I calculated the degree of spin polarisation near the Fermi level, net spin moment per atom and density of states near the Fermi level of 8 crystals that contain manganese with rev-vdW-DF2, using VASP, and collected the results in the table below. The geometries were relaxed with PBE in a separate step before I ran these calculations.

| crystal | structure | degree of spin polarisation (%) | net moment per atom (μB) | DOS within 0.2 eV of the Fermi level (states/eV per atom) |
|---|---|---|---|---|
| MnAlGe | P4/nmm | 26 | 0.6 | 0.562 |
| MnCoP | P-62m | 34 | 1.0 | 0.592 |
| MnNiP | P-62m | 60 | 0.8 | 0.638 |
| MnCuP | P-62m | 4 | 0.8 | 0.681 |
| MnPtP | P-62m | 10 | 1.0 | 0.692 |
| MnNi | CsCl type | 62 | 2.2 | 0.781 |
| MnAuP | P-62m | 31 | 1.3 | 0.845 |
| Mn5Co3Pt2 | P4/mmm | 55 | 2.0 | 0.859 |

On the whole, a higher density of states near the Fermi level goes with a larger net spin moment per atom in this table. This does not hold for MnCuP and MnCoP: MnCuP has the higher density of states near the Fermi level of the two, 0.681 states/eV per atom against 0.592 states/eV per atom, and still the smaller net spin moment per atom, 0.8 μB against 1.0 μB. The density of states near the Fermi level is highest for Mn5Co3Pt2, at 0.859 states/eV per atom, and lowest for MnAlGe, at 0.562 states/eV per atom.